Formation energy, volume per atom and density of crystals that contain hafnium

For 11 crystals that contain hafnium, the table gives the formation energy, volume per atom and density as vdW-DF-cx calculations in VASP yield them. Unlike the other columns, the mean atomic mass needs no calculation, since the formula fixes it.

| crystal | structure | formation energy (eV/atom) | volume per atom (Å³) | mean atomic mass (u) | density (g/cm³) |
|---|---|---|---|---|---|
| Hf2TiSi3 | P-3m1 | -0.5513 | 17.84 | 82 | 7.588 |
| Zr2HfNbN4 | P-6m2 | -1.8021 | 11.39 | 64 | 9.288 |
| HfTaSe4 | P-6m2 | -0.9788 | 22.34 | 113 | 8.367 |
| HfNbV2N4 | P-6m2 | -1.3912 | 9.71 | 54 | 9.176 |
| HfTiSe4 | Cmmm | -1.0750 | 23.84 | 90 | 6.295 |
| Zr2Hf2CN3 | R-3m | -1.7753 | 11.91 | 74 | 10.345 |
| Hf2TiN3 | P-3m1 | -1.9821 | 10.78 | 74 | 11.467 |
| Hf5SiN8 | R-3m | -1.5602 | 12.29 | 74 | 9.961 |
| Hf2TiC3 | P-3m1 | -1.0063 | 11.57 | 73 | 10.546 |
| HfTi2NbN4 | P-6m2 | -1.7590 | 10.21 | 53 | 8.605 |
| HfSi5Ge6 | Cm | 0.1181 | 21.08 | 63 | 4.955 |

HfNbV2N4 has the smallest volume per atom of the set and HfTiSe4 the largest, with 9.71 Å³ and 23.84 Å³. The table shows a tendency for the mean atomic mass to increase along with the volume per atom. One exception involves HfSi5Ge6 and Hf2TiN3. Although HfSi5Ge6 has the larger volume per atom, with 21.08 Å³ against 10.78 Å³, its mean atomic mass of 63 u is lower than that of Hf2TiN3, 74 u. Averaged over the 6 crystals that contain nitrogen, the volume per atom comes to 11.05 Å³, compared with 19.33 Å³ for the rest.